Crystals of the WC type, density, lattice parameter c and volume per atom

The table lists the density, lattice parameter c and volume per atom of 12 crystals of the WC type, calculated with PBE in VASP.

```
crystal  density (g/cm³)  c (Å)  volume per atom (Å³)
PdIr                16.7  4.555                 14.86
CoPd                10.3  4.267                 13.36
NiCu                 8.9  4.167                 11.35
InAg                 8.6  4.686                 21.43
NbN                  8.1  2.881                 10.93
LaTm                 7.1  5.977                 36.06
ZrCu                 7.1  4.427                 18.15
GaN                  6.7  2.686                 10.36
GaSb                 6.6  5.060                 24.20
TiO                  5.4  2.836                  9.81
ScN                  4.1  2.831                 11.86
LiMg                 1.2  5.065                 21.26
```

The largest volume per atom belongs to LaTm (36.06 Å³), the smallest volume per atom to TiO (9.81 Å³). A larger lattice parameter c generally goes with a larger volume per atom. Compare NbN with ScN: the lattice parameter c is 2.881 Å and 2.831 Å, so NbN has the larger lattice parameter c. The volume per atom of NbN (10.93 Å³) is nevertheless smaller than that of ScN (11.86 Å³).